For 6 point defects in crystals that contain indium, the maximum gap near the Fermi level, substitution energy and distance to the site's neighbours were calculated with VASP at the PBEsol level. The results are given in the table.

| crystal | crystal structure | defect | max. gap near the Fermi level (eV) | substitution energy (eV) | mean distance to neighbours (Å) |
|---|---|---|---|---|---|
| InAlN2 | R3m | Si-doped, cell of 28 atoms | 1.2 | -2.56 | 1.7738 |
| InAlSb2 | P-4m2 | Sn-doped, cell of 32 atoms | 0.4 | 0.76 | 2.7074 |
| Ga2InP3 | I-4m2 | Si-doped, cell of 30 atoms | 1.1 | 1.34 | 2.2928 |
| NaInSe2 | R-3m | P-doped, cell of 28 atoms | 0.9 | 2.28 | 2.8191 |
| ScAl3In2N6 | P3m1 | Sn-doped, cell of 36 atoms | 0.7 | 0.38 | 2.0584 |
| Al2GaIn3N6 | P3m1 | Sc-doped, cell of 36 atoms | 0.4 | -3.54 | 2.0614 |

A tendency is observed for the substitution energy to be higher where the distance to the site's neighbours is larger. A departure from this tendency is seen for Sn-doped InAlSb2 and Si-doped Ga2InP3. Although the distance to the site's neighbours of Sn-doped InAlSb2 (2.7074 Å) is larger than that of Si-doped Ga2InP3 (2.2928 Å), its substitution energy is lower, at 0.76 eV against 1.34 eV. For the 3 entries that contain nitrogen, the distance to the site's neighbours averages 1.9645 Å. The remaining entries average 2.6064 Å. The distance to the site's neighbours of Sn-doped ScAl3In2N6, 2.0584 Å, is close to that of Sc-doped Al2GaIn3N6, 2.0614 Å. The substitution energy, however, is 0.38 eV for Sn-doped ScAl3In2N6 and -3.54 eV for Sc-doped Al2GaIn3N6. Neutral defects are considered, with energies referred to exchange of atoms with the pure elements.